Density of states near the Fermi level and work function of films that contain carbon

Listed below are 11 films that contain carbon together with their density of states near the Fermi level and work function. The values come from vdW-DF-cx calculations performed in SIESTA. Structural relaxation was carried out beforehand with PBE, and the resulting structures were used without further change.

\begin{tabular}{lrrrr}
\hline
crystal & crystal structure & film & DOS within 0.2 eV of the Fermi level (states/eV per atom) & work function (eV) \\
\hline
Hf5CN4(110) & I4/m & 5.1 Å & 0.2 & 2.4 \\
Al4SiC2(11-20) & R-3m & 8.9 Å & 0.1 & 4.0 \\
TaNbTeC(100) & Imm2 & 8.0 Å & 0.5 & 4.2 \\
TaC(110) & rock salt & 9.5 Å & 0.4 & 4.0 \\
Zr2HfCN2(001) & Immm & 9.8 Å & 0.4 & 2.1 \\
LaNiC2(010) & Amm2 & 4.6 Å & 0.8 & 3.0 \\
Hf2InC(10-10) & P6\_3/mmc & 14.4 Å & 0.5 & 3.2 \\
ZrTiCS(11-20) & R3m & 6.7 Å & 0.6 & 3.2 \\
TaNbC2(10-10) & R-3m & 5.5 Å & 0.4 & 4.0 \\
WMoC(010) & P2\_12\_12 & 5.2 Å & 0.6 & 3.5 \\
ZrTa2C3(001) & Immm & 14.5 Å & 0.3 & 4.1 \\
\hline
\end{tabular}

The work functions and densities of states near the Fermi level listed here do not follow each other in any evident way. Of the crystals in the table, 3 contain hafnium. Their mean work function is 2.6 eV, while that of the rest is 3.8 eV.